# Band gaps of crystals of space group P4mm that contain oxygen

Calculated values, PBE in GPAW: band gaps for 8 crystals of space group P4mm that contain oxygen, one row per crystal. Geometries: relaxed earlier with LDA, then kept fixed for these calculations. Mean atomic masses follow from the formulas alone.

```
crystal	band gap (eV)	mean atomic mass (u)
Ba2ZrTiO6	2.506	51.0
NaTi2BiO6	2.373	42.4
TiSnPb2O6	1.676	67.7
ZrTiPb2O6	1.672	64.9
HfTiPb2O6	1.635	73.7
CsLaO2	1.320	76.0
CsBiO2	1.076	93.5
AgBiO2	0.000	87.2
```

The mean atomic mass and the band gap tend to move in opposite directions in this table, although a few rows break the pattern. Ba2ZrTiO6 and NaTi2BiO6 do not fit the trend: mean atomic mass 51.0 u against 42.4 u, yet band gap 2.506 eV against 2.373 eV, so the band gap of Ba2ZrTiO6 is larger. I get the smallest band gap for AgBiO2 (0.000 eV) and the largest band gap for Ba2ZrTiO6 (2.506 eV). I split the table: the 5 crystals that contain titanium average 1.972 eV in band gap, the remaining ones 0.799 eV.